For 14 films with (100) faces, the net spin moment per atom, surface energy and density of states near the Fermi level were calculated with PBEsol using VASP. The results are given in the table.

```
crystal        crystal structure    film  net moment per atom (μB)  surface energy (J/m²)  DOS within 0.2 eV of the Fermi level (states/eV per atom)
ThCo2As2(100)             P4/nmm   6.2 Å                      0.06                  1.543                                                        0.9
NiCu(100)                   C2/m  16.2 Å                      0.09                  1.952                                                        1.1
CoRu3(100)                  Imm2   8.0 Å                      0.30                  3.491                                                        1.4
LaMnSi(100)               P4/nmm   8.0 Å                      0.34                  1.319                                                        1.0
Mn2AlB2(100)                Cmmm   7.2 Å                      0.58                  3.563                                                        0.6
CaMnBi2(100)              P4/nmm   9.0 Å                      0.74                  0.604                                                        0.7
MgMnGe(100)               P4/nmm   7.7 Å                      0.76                  1.516                                                        0.7
Mn2SiGe(100)                P2_1   9.1 Å                      0.80                  1.874                                                        0.6
MnCoGe2(100)                C2/m   5.5 Å                      0.88                  1.878                                                        0.6
CoRh(100)                   C2/m  16.6 Å                      1.13                  2.356                                                        1.4
MnCuAs(100)               P4/nmm   5.3 Å                      1.15                  1.176                                                        0.7
Mn2Cu3(100)                 C2/m   7.3 Å                      1.48                  2.079                                                        0.8
Co6Ir(100)                  C2/m   8.2 Å                      1.50                  2.551                                                        1.1
Fe2Ni3(100)                 C2/m   3.6 Å                      1.59                  2.613                                                        1.2
```

The net spin moment per atom ranges from 0.06 μB for ThCo2As2(100) to 1.59 μB for Fe2Ni3(100). The net spin moment per atom and the surface energy show no systematic relation here.